Set out below are the density of states near the Fermi level, mean nearest-neighbour distance and surface energy of 16 films with (010) faces. Every value was calculated with GPAW 26.7.0, using PBE.

```
crystal        crystal structure    film  DOS within 0.2 eV of the Fermi level (states/eV per atom)  mean nearest-neighbour distance (Å)  surface energy (J/m²)
TiPdSi2(010)              P2_1/m   7.1 Å                                                       0.64                                 2.44                  1.343
In8CuAu(010)                C222  17.9 Å                                                       0.41                                 2.80                  0.363
TiPtSiGe(010)             Pmc2_1  19.6 Å                                                       0.66                                 2.51                  1.356
MoGe2(010)                  Pnma   7.0 Å                                                       0.47                                 2.57                  1.723
TaMo(010)                   Cmmm   7.0 Å                                                       1.03                                 2.75                  2.644
NaLaGa8(010)                C2/m   6.6 Å                                                       0.47                                 2.77                  0.645
ScGe(010)                   Cmcm  15.2 Å                                                       0.55                                 2.73                  0.992
Al3Ga(010)                  C2/m   8.8 Å                                                       0.43                                 2.79                  0.844
ZrSn2(010)                  Fddd  12.1 Å                                                       0.56                                 2.97                  1.078
CuPtSn2(010)                Pnnm   3.6 Å                                                       0.44                                 2.65                  0.734
TiTa4WC6(010)               C2/m   4.7 Å                                                       0.67                                 2.16                  3.465
GaAlSb2(010)                  Cm   8.2 Å                                                       0.33                                 2.77                  0.375
FeCoB2(010)                 Amm2   7.2 Å                                                       0.89                                 1.94                  3.199
Ca2CdPd(010)                Amm2   4.2 Å                                                       0.55                                 2.84                  0.566
Ti2NbN3(010)                Immm   8.6 Å                                                       0.53                                 2.09                  1.281
TiTaSi2(010)                Immm   9.1 Å                                                       0.64                                 2.59                  1.368
```

The density of states near the Fermi level ranges from 0.33 states/eV per atom for GaAlSb2(010) to 1.03 states/eV per atom for TaMo(010). On the whole, crystals with a higher density of states near the Fermi level also have a higher surface energy, though the tendency is not without exceptions.

Compare ZrSn2(010) with MoGe2(010): the density of states near the Fermi level is higher for ZrSn2(010) (0.56 states/eV per atom, against 0.47 states/eV per atom), whereas the surface energy is lower (1.078 J/m², against 1.723 J/m²). Averaged over the 3 crystals that contain tantalum, the density of states near the Fermi level is 0.78 states/eV per atom, compared with 0.53 states/eV per atom for the others. TiPtSiGe(010) and TiTa4WC6(010) have almost the same density of states near the Fermi level (0.66 states/eV per atom and 0.67 states/eV per atom), but clearly different surface energies: 1.356 J/m² and 3.465 J/m².